**Crystals of space group Pm-3m that contain nitrogen compared by bulk modulus and longitudinal speed of sound**

For 9 crystals of space group Pm-3m that contain nitrogen, the bulk modulus and longitudinal speed of sound were computed with MACE-MPA-0, using MACE 0.3.16. The results are given in the table. The mean atomic mass in the table is not a result of the calculations. It follows directly from the formula.

| crystal | mean atomic mass (u) | bulk modulus (GPa) | longitudinal speed of sound (km/s) |
|---|---|---|---|
| ScAl3N4 | 22.74 | 222.0 | 10.285 |
| Zr4CN3 | 52.37 | 245.9 | 8.050 |
| Sc3AlN | 35.17 | 104.8 | 7.872 |
| ZrV3N4 | 37.51 | 236.9 | 7.471 |
| Sc3GaN | 43.72 | 114.8 | 7.365 |
| Sc3InN | 52.74 | 100.7 | 6.502 |
| ZrIn3N4 | 61.46 | 158.3 | 5.687 |
| Sc3TlN | 70.65 | 101.3 | 5.624 |
| YSc3N | 47.56 | 63.1 | 5.298 |

- Of all the crystals listed, Zr4CN3 has the highest bulk modulus, at 245.9 GPa. The lowest value belongs to YSc3N, at 63.1 GPa.
- Crystals with a higher longitudinal speed of sound mostly have a higher bulk modulus as well, though this is a tendency and not a strict rule.
- Compare Sc3AlN with ZrIn3N4. Although Sc3AlN has the higher longitudinal speed of sound (7.872 km/s versus 5.687 km/s), its bulk modulus of 104.8 GPa is lower than the 158.3 GPa of ZrIn3N4.
- For Sc3AlN 104.8 GPa, Sc3GaN 114.8 GPa, Sc3InN 100.7 GPa, Sc3TlN 101.3 GPa, where one element moves down its group and the rest is unchanged, the bulk modulus neither increases nor decreases consistently.
- Averaged over the 3 crystals that contain zirconium, the bulk modulus is 213.7 GPa. For the remaining crystals the mean is 117.8 GPa.
- With longitudinal speeds of sound of 7.471 km/s and 7.365 km/s, ZrV3N4 and Sc3GaN are hardly different in this respect. Their bulk moduli, 236.9 GPa and 114.8 GPa, are clearly apart.